## Crystals that contain iron: density of states near the Fermi level, density and mean nearest-neighbour distance

Here are calculated values for 6 crystals that contain iron, covering density of states near the Fermi level, density and mean nearest-neighbour distance, obtained with PBE+D2 using Quantum ESPRESSO.

| crystal | structure | DOS within 0.2 eV of the Fermi level (states/eV per atom) | density (g/cm³) | mean nearest-neighbour distance (Å) |
|---|---|---|---|---|
| FeS | rock salt | 1.47 | 5.2 | 2.4080 |
| FeTe | NiAs type | 0.98 | 8.3 | 2.6015 |
| FeSe | NiAs type | 1.09 | 7.3 | 2.5032 |
| FePd | WC type | 0.93 | 10.0 | 2.6458 |
| FeS | NiAs type | 0.99 | 6.1 | 2.2864 |
| AlFe | CsCl type | 1.06 | 6.0 | 2.4644 |

Of all the entries, FePd shows the largest mean nearest-neighbour distance (2.6458 Å) and FeS (NiAs type) the smallest (2.2864 Å). There is a general tendency for the density to be higher where the mean nearest-neighbour distance is larger, with some exceptions.

The trend breaks for FeS (rock salt) relative to FeS (NiAs type), where a larger mean nearest-neighbour distance (2.4080 Å rather than 2.2864 Å) comes with a density that is lower, namely 5.2 g/cm³ rather than 6.1 g/cm³. In the sequence FeS (NiAs type) 2.2864 Å, FeSe 2.5032 Å, FeTe 2.6015 Å, each step down the group gives a larger value of the mean nearest-neighbour distance.